In this example we computed the ionisation energy and band gap of 7 films with (110) faces. Every calculation used PBE and was run in Quantum ESPRESSO.

```
crystal      crystal structure              film  ionisation energy (eV)  band gap (eV)
NaCl(110)            rock salt            12.1 Å                    6.29           4.30
PbTe(110)            rock salt             4.6 Å                    4.77           1.16
SiC(110)           zinc blende  18.6 Å, H-capped                    5.07           1.61
CsAu(110)            CsCl type             6.2 Å                    3.76           1.75
BaCl2(110)            fluorite            12.9 Å                    6.11           4.72
LiI(110)             rock salt            12.8 Å                    5.93           3.77
HfSiO4(110)              F-43m             5.9 Å                    7.71           4.55
```

The band gap and the ionisation energy tended to move together. Crystals whose band gap was larger mostly had an ionisation energy that was higher. The trend breaks for CsAu(110) and PbTe(110). Although the band gap of CsAu(110) is larger (1.75 eV, compared with 1.16 eV for PbTe(110)), the ionisation energy of CsAu(110) is lower (3.76 eV, compared with 4.77 eV). The ionisation energy was highest for HfSiO4(110) at 7.71 eV and lowest for CsAu(110) at 3.76 eV.